**Phosphorus-doped crystals: substitution energy, change in volume per atom and distance to the site's neighbours**

For 16 phosphorus-doped crystals, the table gives the substitution energy, change in volume per atom and distance to the site's neighbours. These are calculated values, obtained with LDA in CP2K.

```json
[
  {"crystal": "Si5Ge3C2", "crystal structure": "R3m", "defect": "P-doped, cell of 30 atoms", "substitution energy (eV)": -1.80, "change in volume (%)": 3.8, "mean distance to neighbours (Å)": 2.385},
  {"crystal": "Si3Ge2Sn2C3", "crystal structure": "P3m1", "defect": "P-doped, cell of 30 atoms", "substitution energy (eV)": -0.23, "change in volume (%)": 3.8, "mean distance to neighbours (Å)": 2.212},
  {"crystal": "Zr2SeS3", "crystal structure": "P3m1", "defect": "P-doped, cell of 24 atoms", "substitution energy (eV)": 2.08, "change in volume (%)": 1.4, "mean distance to neighbours (Å)": 2.487},
  {"crystal": "Sn2SeO3", "crystal structure": "R-3m", "defect": "P-doped, cell of 24 atoms", "substitution energy (eV)": 2.30, "change in volume (%)": 0.5, "mean distance to neighbours (Å)": 2.524},
  {"crystal": "GeSn", "crystal structure": "P3m1", "defect": "P-doped, cell of 24 atoms", "substitution energy (eV)": 0.43, "change in volume (%)": -0.1, "mean distance to neighbours (Å)": 2.541},
  {"crystal": "Si2Ge5Sn", "crystal structure": "P3m1", "defect": "P-doped, cell of 32 atoms", "substitution energy (eV)": 0.27, "change in volume (%)": -0.3, "mean distance to neighbours (Å)": 2.402},
  {"crystal": "Ge7Sn", "crystal structure": "P3m1", "defect": "P-doped, cell of 32 atoms", "substitution energy (eV)": 0.39, "change in volume (%)": -0.3, "mean distance to neighbours (Å)": 2.427},
  {"crystal": "SiGe3Sn2", "crystal structure": "P3m1", "defect": "P-doped, cell of 24 atoms", "substitution energy (eV)": 0.15, "change in volume (%)": -0.5, "mean distance to neighbours (Å)": 2.502},
  {"crystal": "SiGe3", "crystal structure": "P-6m2", "defect": "P-doped, cell of 32 atoms", "substitution energy (eV)": 0.22, "change in volume (%)": -0.6, "mean distance to neighbours (Å)": 2.364},
  {"crystal": "Si4Ge3", "crystal structure": "Imm2", "defect": "P-doped, cell of 28 atoms", "substitution energy (eV)": 0.22, "change in volume (%)": -0.7, "mean distance to neighbours (Å)": 2.321},
  {"crystal": "Bi3Se4", "crystal structure": "R-3m", "defect": "P-doped, cell of 28 atoms", "substitution energy (eV)": 0.48, "change in volume (%)": -0.9, "mean distance to neighbours (Å)": 2.935},
  {"crystal": "Si5Ge2", "crystal structure": "Imm2", "defect": "P-doped, cell of 28 atoms", "substitution energy (eV)": 0.13, "change in volume (%)": -1.3, "mean distance to neighbours (Å)": 2.321},
  {"crystal": "BiSbTeSe2", "crystal structure": "Cm", "defect": "P-doped, cell of 30 atoms", "substitution energy (eV)": 1.20, "change in volume (%)": -1.5, "mean distance to neighbours (Å)": 2.710},
  {"crystal": "MoTeSe", "crystal structure": "P-6m2", "defect": "P-doped, cell of 24 atoms", "substitution energy (eV)": 0.96, "change in volume (%)": -1.8, "mean distance to neighbours (Å)": 2.417},
  {"crystal": "AlSe", "crystal structure": "P-6m2", "defect": "P-doped, cell of 32 atoms", "substitution energy (eV)": 1.55, "change in volume (%)": -2.0, "mean distance to neighbours (Å)": 2.304},
  {"crystal": "SiSn", "crystal structure": "P3m1", "defect": "P-doped, cell of 24 atoms", "substitution energy (eV)": -0.10, "change in volume (%)": -2.5, "mean distance to neighbours (Å)": 2.560}
]
```

We find no clear connection between the change in volume per atom and the distance to the site's neighbours of these crystals.

The defects are neutral, and their energies refer to atoms exchanged with the pure elements.